For 12 films with (001) faces, the work function, surface energy and mean nearest-neighbour distance listed here were obtained from calculations with PBE, carried out in VASP.

```
crystal       crystal structure    film  work function (eV)  surface energy (J/m²)  mean nearest-neighbour distance (Å)
LaBi(001)             rock salt   6.7 Å               3.749                  0.446                                3.281
Al2Cu(001)                 C2/m  13.5 Å               4.077                  0.708                                2.620
Al2Ga(001)               I4/mmm  17.6 Å               4.225                  0.919                                2.862
AuSn4(001)                 Ccce  10.0 Å               4.277                  0.406                                2.824
Pb3Se2S(001)               Immm   6.5 Å               4.480                  0.494                                2.975
CoSi(001)                 P2_13   8.9 Å               4.504                  1.913                                2.310
Co(001)                     fcc  19.4 Å               4.604                  2.486                                2.467
GaN(001)              rock salt   6.4 Å               4.669                  0.834                                2.113
PtSi(001)                  Pnma   6.0 Å               4.720                  1.396                                2.425
AlAs(001)             rock salt  10.6 Å               4.748                  0.318                                2.564
Rh(001)                     fcc   7.7 Å               5.113                  2.447                                2.657
RhO2(001)                rutile   9.3 Å               5.490                  1.856                                1.919
```

In general, a larger mean nearest-neighbour distance is accompanied by a smaller work function, though the relation is not strict. Compare Rh(001) and CoSi(001): the mean nearest-neighbour distance is larger for Rh(001) (2.657 Å against 2.310 Å), whereas the work function of Rh(001) is larger (5.113 eV against 4.504 eV). This does not follow the tendency. Although the mean nearest-neighbour distance of Al2Cu(001) (2.620 Å) is close to that of Rh(001) (2.657 Å), their work functions differ markedly: 4.077 eV against 5.113 eV.